# Memo on formation energy and band gap of crystals of space group C2

For 6 crystals of space group C2 I calculated the formation energy and band gap with LDA in GPAW. The results are in the table that follows.

| crystal | formation energy (eV/atom) | band gap (eV) |
|---|---|---|
| LuY2ScTa4O16 | −3.6098 | 3.8 |
| In2Au2Se3S | −0.2975 | 0.7 |
| Al3Ag5 | −0.0868 | 0.0 |
| Si8Ge2SnC | 0.1795 | 0.0 |
| In3As2P | −0.2149 | 0.0 |
| Si2CO6 | −2.4247 | 6.3 |

In general, a higher formation energy goes with a smaller band gap in this set, with some exceptions. One exception is Si2CO6: its formation energy is higher than that of LuY2ScTa4O16 (−2.4247 eV/atom against −3.6098 eV/atom), yet its band gap is larger (6.3 eV against 3.8 eV).